For 13 crystals that contain selenium we tabulate the density and mean nearest-neighbour distance. These are computed results, obtained with PBEsol using GPAW.

| crystal | structure | density (g/cm³) | mean nearest-neighbour distance (Å) |
|---|---|---|---|
| SnSe | rock salt | 6.2 | 2.972 |
| YBiSe2 | P4/mmm | 7.3 | 2.943 |
| GeSn3Se4 | P4/mmm | 6.2 | 2.873 |
| Na3Y3Se5S | Cm | 4.3 | 2.833 |
| Na2CaSe2 | Ibam | 2.7 | 2.818 |
| AgTeSe2 | I4/mmm | 7.3 | 2.813 |
| Ba2CaWSe6 | I4/m | 5.9 | 2.679 |
| LiAsSe2 | P4/mmm | 5.2 | 2.629 |
| In2SeS | Pmn2_1 | 5.8 | 2.577 |
| TeSe2 | C2 | 6.1 | 2.560 |
| NaLiTa2Se6 | R3 | 6.4 | 2.537 |
| In2Ni3Se2 | R-3m | 8.1 | 2.405 |
| Cu3AsSe2S2 | Cmm2 | 5.2 | 2.292 |

The density ranges from 2.7 g/cm³ for Na2CaSe2 up to 8.1 g/cm³ for In2Ni3Se2. We find no clear pattern linking the mean nearest-neighbour distance to the density in this set. The 3 crystals that contain sodium have a mean density of 4.5 g/cm³, the others a mean of 6.3 g/cm³.